## Calculated density and volume per atom of elemental crystals

This table holds density and volume per atom for 11 elemental crystals. The calculations used PET-MAD-S 1.6 as implemented in UPET 0.3.1.

| crystal | density (g/cm³) | volume per atom (Å³) |
|---|---|---|
| Cu (P4_132) | 9.05 | 11.66 |
| Ag (R-3m) | 10.26 | 17.46 |
| Ag (C2/m) | 10.26 | 17.46 |
| Ta (P6/mmm) | 16.47 | 18.24 |
| Se (C2/m) | 5.62 | 23.32 |
| Sc (bcc) | 2.97 | 25.17 |
| Sn (Imma) | 7.18 | 27.47 |
| Te (Cmmm) | 6.53 | 32.44 |
| Bi (R-3m) | 9.43 | 36.79 |
| Na (fcc) | 1.01 | 37.62 |
| K (bcc) | 0.86 | 75.39 |

The density and the volume per atom mostly run against each other: a higher density usually means a smaller volume per atom. Bi and Se break the trend. With 9.43 g/cm³, the density of Bi is higher than the 5.62 g/cm³ of Se. The volume per atom of Bi is larger, though: 36.79 Å³ against 23.32 Å³. Why is Bi denser than Se when its volume per atom is larger? Its mean atomic mass is higher: 208.98 u against 78.97 u. Density is mean atomic mass over volume per atom. Of all crystals here, K has the largest volume per atom (75.39 Å³) and Cu the smallest volume per atom (11.66 Å³).